We calculated maximum atomic spin moment and formation energy for 10 crystals of three elements with PBE+U, running VASP 6.6.1. The values follow. The mean atomic masses are fixed by the formulas and were not calculated.

```
crystal,max. spin moment of an atom (μB),formation energy (eV/atom),mean atomic mass (u)
Gd4Ir3Ge8 (Pmm2),6.9,-0.680,119.1
Gd5Mg2As6 (Pbam),7.0,-1.126,98.8
Eu2Mg16Pt7 (Cmmm),6.7,-0.619,82.3
Gd3Al8Rh3 (Immm),7.0,-0.686,71.2
Rb6NiO4 (P6_3mc),1.8,-1.159,57.8
Mn4Ir2O9 (P-3c1),4.4,-1.632,49.9
K2Mn2O3 (P2_1/c),4.5,-1.766,33.7
ScFe2O4 (I4_1/a),3.9,-2.218,31.5
KCr3F10 (Fdd2),2.9,-3.047,27.5
Na4V5O12 (P-3),1.8,-2.342,25.7
```

Broadly, maximum atomic spin moment rises with mean atomic mass. An exception is Rb6NiO4. Its mean atomic mass, 57.8 u, is higher than that of ScFe2O4, 31.5 u, but its maximum atomic spin moment, 1.8 μB, is smaller than the 3.9 μB of ScFe2O4.